**Computed substitution energy, distance to the site's neighbours and change in volume per atom for copper-doped crystals that contain oxygen**

For 14 copper-doped crystals that contain oxygen, we calculated the substitution energy, distance to the site's neighbours and change in volume per atom with MACE-MPA-0, using MACE, and the results are collected in the table below.

```
crystal	crystal structure	defect	substitution energy (eV)	mean distance to neighbours (Å)	change in volume (%)
Mg4ZnO5	R-3m	Cu-doped, cell of 40 atoms	1.86	2.18	0.019
ZnSnO3	R-3	Cu-doped, cell of 40 atoms	2.33	2.17	-0.016
MgZnO2	R-3m	Cu-doped, +1% biaxial strain in the (0001) plane, cell of 28 atoms	2.11	2.18	-0.259
Mg3Zn3Se5O	R3	Cu-doped, cell of 24 atoms	2.96	1.98	-1.209
CaZnO2	P3m1	Cu-doped, cell of 48 atoms	4.86	2.20	-1.313
MgBe3O4	I-42m	Cu-doped, cell of 64 atoms	4.48	1.96	-0.040
Na2Nb4O11	C2/m	Cu-doped, cell of 34 atoms	3.28	2.46	-0.233
MgHfSi2O7	C2	Cu-doped, cell of 44 atoms	5.00	2.33	0.250
Zn2CdO3	Imm2	Cu-doped, cell of 30 atoms	2.32	2.01	-0.197
Mg2Pd3O8	P6_3mc	Cu-doped, cell of 26 atoms	0.17	2.05	0.481
Zn2Al3GaO8	R-3m	Cu-doped, cell of 28 atoms	2.51	1.99	0.019
Mg3ZnO4	C2/m	Cu-doped, cell of 32 atoms	2.05	2.16	-0.040
Zr2HfSnS2O6	Fmm2	Cu-doped, cell of 24 atoms	7.95	2.12	5.155
MgZn3O4	P3m1	Cu-doped, cell of 32 atoms	4.56	2.03	-0.015
```

Among these crystals, Cu-doped Zr2HfSnS2O6 has the largest change in volume per atom at 5.155 %, while Cu-doped CaZnO2 has the smallest at -1.313 %. No clear connection between the distance to the site's neighbours and the change in volume per atom emerges from these values.

All defects considered are neutral, with energies given for atoms exchanged with the pure elements.